# Crystals that contain zirconium: band gap and effective electron mass

Below are 6 crystals that contain zirconium. For each, band gap and effective electron mass were computed with PBE in CP2K 2026.2. All crystal structures had been relaxed with rev-vdW-DF2 before these calculations.

| crystal | structure | band gap (eV) | electron mass (mₑ) |
|---|---|---|---|
| ZrHf2Pb3O9 | P4mm | 2.209 | 0.311 |
| ZrSn2Pb3O9 | P4mm | 1.590 | 0.355 |
| ZrSnS4 | P-3m1 | 0.794 | 0.480 |
| ZrPbS4 | P3m1 | 0.392 | 0.575 |
| ZrHfPtSe6 | R3 | 0.620 | 0.645 |
| ZrPtSnSe6 | R3 | 0.440 | 1.250 |

Where the band gap is larger, the effective electron mass is mostly smaller. Exceptions exist. Take ZrHfPtSe6: its band gap, 0.620 eV, is larger than that of ZrPbS4, 0.392 eV. Yet its effective electron mass, 0.645 mₑ, is larger than that of ZrPbS4, 0.575 mₑ. Split the table. The 3 crystals that contain lead average 1.397 eV in band gap, the remaining ones 0.618 eV.